Computed volume per atom and effective electron mass across crystals that contain caesium

The table below lists the volume per atom and effective electron mass of 6 crystals that contain caesium, all calculated with r2SCAN in VASP 6.6.1.

```
crystal       structure  volume per atom (Å³)  electron mass (mₑ)
Cs3Mg3BrCl8          Cm                27.973                0.42
CsLaSi2O6        P4/mmm                10.848                0.27
Cs2MnF6           Fm-3m                19.696                4.03
Cs2Pb2Br3Cl3       Fmmm                39.087                0.23
CsMgBr3            R-3m                32.511                0.39
CsPbI2Cl         P4/mmm                46.035                0.19
```

There is a general trend in the table for the effective electron mass to be smaller where the volume per atom is larger. One exception is Cs3Mg3BrCl8. Its volume per atom is larger than that of CsLaSi2O6 (27.973 Å³ against 10.848 Å³), yet its effective electron mass is larger (0.42 mₑ against 0.27 mₑ). Of the crystals in the table, 3 contain chlorine. Their mean volume per atom is 37.698 Å³, while the rest average 21.018 Å³. If you sort by volume per atom, CsPbI2Cl comes out on top with 46.035 Å³, while CsLaSi2O6 sits at the bottom with 10.848 Å³.